## Crystals with the half-Heusler structure compared by Debye temperature, longitudinal speed of sound and elastic constant C11

Collected below are 11 crystals with the half-Heusler structure and their Debye temperature, longitudinal speed of sound and elastic constant C11, each value the result of a SevenNet-0 calculation in SevenNet.

```
crystal  elastic Debye temperature (K)  longitudinal speed of sound (km/s)  C11 (GPa)
TiNiGe                             308                                5.37        189
ZrCoAs                             295                                5.12        206
TiNiSn                             286                                4.88        186
CoPtSi                             274                                4.85        253
ZrNiSn                             248                                4.53        170
NiPtSi                             221                                4.48        212
HfNiSn                             221                                4.03        179
AlInPd                             171                                3.97        109
MgCuBi                             177                                3.30         77
KInIr                              193                                3.13         84
LiMgBi                             125                                2.72         38
```

Looking at Debye temperature alone, TiNiGe leads with 308 K, and LiMgBi trails with 125 K. Where the longitudinal speed of sound is higher, the Debye temperature is mostly higher too. Not every pair fits. With a longitudinal speed of sound of 3.97 km/s, AlInPd is ahead of KInIr at 3.13 km/s, but its Debye temperature of 171 K is lower than the 193 K of KInIr. The 5 crystals that contain nickel have a mean Debye temperature of 257 K, the others one of 206 K. Along TiNiSn 286 K, ZrNiSn 248 K, HfNiSn 221 K, with a single element moving down its group, the Debye temperature goes down without a break.